# Table of mean nearest-neighbour distance and density: crystals that contain caesium

The table lists mean nearest-neighbour distance and density for 15 crystals that contain caesium, calculated with PET-OMat-S in UPET. Unlike the other columns, mean atomic mass is taken from the formula rather than calculated.

```
crystal,mean nearest-neighbour distance (Å),density (g/cm³),mean atomic mass (u)
CsYTi2O6 (P4/mmm),2.12,5.51,41.35
CsCl (rock salt),3.54,3.15,84.18
Cs2PtC2 (P-3m1),2.25,5.37,96.98
Cs2Au2Br5Cl (Fmm2),2.75,4.94,109.47
CsLuC2O6 (C2/c),1.56,4.49,42.79
CsAuBr3 (I4/mmm),2.79,5.05,113.92
CsGa7 (R-3m),2.76,5.37,77.62
Cs4CdNi3F12 (R-3m),2.27,4.98,52.41
Cs2ScAuI6 (P4/mmm),3.11,4.69,126.91
Cs2LiLaCl6 (Fm-3m),2.89,3.25,62.44
Cs2AuSbCl6 (Fm-3m),2.91,4.19,79.72
CsI (rock salt),3.93,3.55,129.91
CsRbSn2Br6 (P4/mmm),3.18,3.80,93.52
CsPdCl3 (P6_3/mmc),2.77,3.82,69.14
CsNaSnN2 (P-4m2),2.45,4.44,60.52
```

Of all entries, CsI has the largest mean nearest-neighbour distance (3.93 Å) and CsLuC2O6 the smallest (1.56 Å). As density rises, mean nearest-neighbour distance mostly falls. CsGa7 and CsLuC2O6 break the pattern. The density of CsGa7 is higher (5.37 g/cm³ against 4.49 g/cm³), but its mean nearest-neighbour distance is larger (2.76 Å against 1.56 Å).